### Computed ionisation energy, electron affinity and band gap of selected films with (11-20) faces

For 8 films with (11-20) faces, the ionisation energy, electron affinity and band gap given below were obtained from WC calculations performed in SIESTA. Geometries were taken from a prior relaxation with PBEsol.

```
crystal          crystal structure              film  ionisation energy (eV)  electron affinity (eV)  band gap (eV)
ScAlN2(11-20)                 P3m1             8.3 Å                   4.117                    1.82          2.296
Ge(11-20)                 P6_3/mmc  12.0 Å, H-capped                   4.269                    3.30          0.970
CaCd2As2(11-20)              P-3m1             4.4 Å                   4.686                    3.37          1.312
AlAs(11-20)               wurtzite             8.0 Å                   5.474                    3.80          1.673
GaAlAs2(11-20)                P3m1             8.0 Å                   5.290                    3.83          1.465
GaIn4As5(11-20)                R3m             8.5 Å                   4.916                    3.90          1.020
InBSbP(11-20)                 P3m1             3.9 Å                   5.059                    4.15          0.912
LiNbO3(11-20)                  R3c             7.7 Å                   7.062                    4.26          2.805
```

The ionisation energy of LiNbO3(11-20), 7.062 eV, is the highest ionisation energy in the set. At the other end lies ScAlN2(11-20), with 4.117 eV. The data show a tendency for the electron affinity to be larger in crystals whose ionisation energy is higher. AlAs(11-20) and GaIn4As5(11-20) run counter to this trend. The ionisation energy is 5.474 eV for AlAs(11-20) and 4.916 eV for GaIn4As5(11-20), whereas the electron affinity is 3.80 eV and 3.90 eV, so that the electron affinity of AlAs(11-20) is smaller despite its higher ionisation energy.